## Calculated formation energy, mean nearest-neighbour distance, density and density of states near the Fermi level for a set of crystals of four elements

I calculated the formation energy, mean nearest-neighbour distance, density and density of states near the Fermi level of 9 crystals of four elements with rev-vdW-DF2 in CP2K. The results are in the table.

```
crystal      structure  formation energy (eV/atom)  mean nearest-neighbour distance (Å)  density (g/cm³)  DOS within 0.2 eV of the Fermi level (states/eV per atom)
NbSbAs2F2        P-6m2                     -0.7538                                2.618              6.1                                                       0.34
Al2BAsN2         I-4m2                     -0.4804                                1.918              3.8                                                       0.27
CdHg3TeS3         Pmm2                     -0.1557                                2.761              8.4                                                       0.42
NbWSe2S2          P3m1                     -0.8873                                2.498              6.8                                                       0.48
InGe2BiTe5         R3m                     -0.2346                                2.968              6.4                                                       0.20
TiNbAlC          P-6m2                     -0.7123                                2.316              5.3                                                       0.34
NbVWSi6           Fmm2                     -0.3108                                2.610              6.6                                                       0.32
TiReTe2S2         P3m1                     -0.5620                                2.541              6.8                                                       0.82
HfNb3Si2Ge2         Pm                     -0.4564                                2.569              8.2                                                       0.57
```

Of the crystals in the table, CdHg3TeS3 has the highest density, 8.4 g/cm³, and Al2BAsN2 the lowest density, 3.8 g/cm³. Crystals with a higher density mostly have a higher density of states near the Fermi level as well, though not without exceptions. Not every pair follows the tendency. CdHg3TeS3 has a higher density than TiReTe2S2 (8.4 g/cm³ against 6.8 g/cm³), yet its density of states near the Fermi level of 0.42 states/eV per atom is lower than the 0.82 states/eV per atom of TiReTe2S2. The 3 crystals that contain sulfur have a mean density of 7.3 g/cm³. For the others the mean is 6.1 g/cm³.

Some of these crystals exist only on paper, and calculations like these do not tell whether all of them can be made.